Below are 12 crystals of space group Amm2 that contain boron. For each one the table gives the net spin moment per atom and volume per atom, as calculated with PBEsol in VASP.

```
crystal     net moment per atom (μB)  volume per atom (Å³)
CrFe2B3                         0.57                   8.0
MnWB2                           0.47                   9.3
Co4NiPt3B4                      0.35                   9.9
FeCo3Ni4B4                      0.35                   8.5
VMnB2                           0.33                   8.4
FePtB2                          0.27                   9.2
Co4Ni3PtB4                      0.25                   8.9
FeCuBC                          0.25                   8.1
FeNiB2                          0.23                   7.8
Fe2CoNi3B6                      0.19                   7.7
MnFe2Ni3B6                      0.18                   7.8
FeCoB2                          0.16                   7.6
```

On the whole, net spin moment per atom and volume per atom go together here: where the net spin moment per atom is larger, the volume per atom is usually larger too. Exceptions exist. For CrFe2B3, the net spin moment per atom is 0.57 μB and the volume per atom 8.0 Å³, for FePtB2 they are 0.27 μB and 9.2 Å³, so the net spin moment per atom of CrFe2B3 is larger while its volume per atom is smaller. For volume per atom, the extremes are Co4NiPt3B4 (9.9 Å³), with the largest value, and FeCoB2 (7.6 Å³), with the smallest value. On average, the volume per atom is 9.3 Å³ for the 3 crystals that contain platinum, and 8.1 Å³ for the others. Calculations of this kind say nothing about whether all these crystals can be made. Some of them exist only as predictions.